### Maximum shift of a host atom, gap between filled and empty levels, defect formation energy and outward shift of the neighbours of point defects in crystals that contain titanium

In this section I turn to 8 point defects in crystals that contain titanium. Their maximum shift of a host atom, gap between filled and empty levels, defect formation energy and outward shift of the neighbours, as listed below, come from calculations with r2SCAN that I carried out in the unnamed plane-wave code.

```
crystal    crystal structure                                                                  defect  max. shift of a host atom (Å)  gap between filled and empty levels (eV)  defect formation energy (eV)  mean outward shift of neighbours (Å)
TiSn3SeS7                  –                 Se-on-S antisite (site 3 of 5), sheet, cell of 36 atoms                            0.0                                       0.8                          0.20                                 0.005
TiPtSn          half-Heusler                                            Sn vacancy, cell of 23 atoms                            0.0                                       0.0                          4.42                                 0.006
Ba2TiPbO6               P4mm                                     Pb-on-Ba antisite, cell of 40 atoms                            0.1                                       1.6                          4.41                                 0.008
MgTiO3                  C2/m                               O vacancy (5-fold site), cell of 29 atoms                            0.1                                       0.7                          6.48                                 0.059
ZrTi3O8                 Cmmm                       Zr-on-Ti antisite (site 1 of 2), cell of 48 atoms                            0.1                                       2.5                         -0.97                                 0.103
Sr2TiO4                 Immm  Sr vacancy, −0.75% biaxial strain in the (100) plane, cell of 34 atoms                            0.2                                       0.1                          8.99                                 0.121
BaSrTi2O6                R3m                               O vacancy (5-fold site), cell of 29 atoms                            0.3                                       0.0                          5.79                                 0.188
PbTiO3                  P4mm                               O vacancy (1-fold site), cell of 29 atoms                            0.6                                       0.5                          5.52                                 0.473
```

I find that maximum shift of a host atom and outward shift of the neighbours tend to rise together: where the maximum shift of a host atom is larger, the outward shift of the neighbours is usually larger as well.